### Maximum shift of a host atom and gap between filled and empty levels in a set of point defects in crystals that contain chlorine

We list 13 point defects in crystals that contain chlorine in the table below. Each row shows the maximum shift of a host atom and gap between filled and empty levels of one crystal. These values were computed with PBE in GPAW 26.7.0.

```
crystal,crystal structure,defect,max. shift of a host atom (Å),gap between filled and empty levels (eV)
AgCl,Immm,"Ag interstitial, +3% biaxial strain in the (110) plane, cell of 33 atoms",0.58,0.00
BaCl2,fluorite,"Ba vacancy, cell of 23 atoms",0.09,0.00
CaClF,–,"Ca vacancy (next to 6 Cl), sheet, cell of 35 atoms",0.71,0.00
Rb3Mn2Cl7,I4/mmm,"Mn interstitial, cell of 25 atoms",1.18,0.00
K4I3Cl,Pm-3m,"K interstitial, cell of 33 atoms",1.11,0.00
Tl3Br2Cl,P-6m2,"Tl interstitial, −2.4% biaxial strain in the (0001) plane, cell of 25 atoms",0.86,0.00
BaClF,P4/nmm,"Ba vacancy, cell of 23 atoms",0.26,0.00
CdSnCl6,–,"Cl-on-Sn antisite, sheet, cell of 32 atoms",0.26,0.14
Rb2CaSnCl6,R3,"Rb vacancy (site 1 of 2), cell of 29 atoms",0.27,0.23
ZnGeCl6,–,"Ge-on-Zn antisite, sheet, cell of 32 atoms",0.18,1.59
KNaCl2,R-3m,"O interstitial, cell of 29 atoms",0.55,3.33
Na3BrCl2,P-6m2,"Cl-on-Br antisite, cell of 24 atoms",0.06,4.01
Li2BrCl,P4/mmm,"Cl-on-Br antisite, cell of 32 atoms",0.08,5.40
```

The Mn interstitial in Rb3Mn2Cl7 has the largest maximum shift of a host atom in the table, at 1.18 Å. The Cl-on-Br antisite in Na3BrCl2 has the smallest, at 0.06 Å. Crystals with a larger maximum shift of a host atom mostly have a smaller gap between filled and empty levels. Compare the O interstitial in KNaCl2 with the Ba vacancy in BaCl2. The maximum shift of a host atom is larger for the O interstitial in KNaCl2 (0.55 Å against 0.09 Å). The gap between filled and empty levels is larger for the O interstitial in KNaCl2 (3.33 eV against 0.00 eV). This runs against the tendency.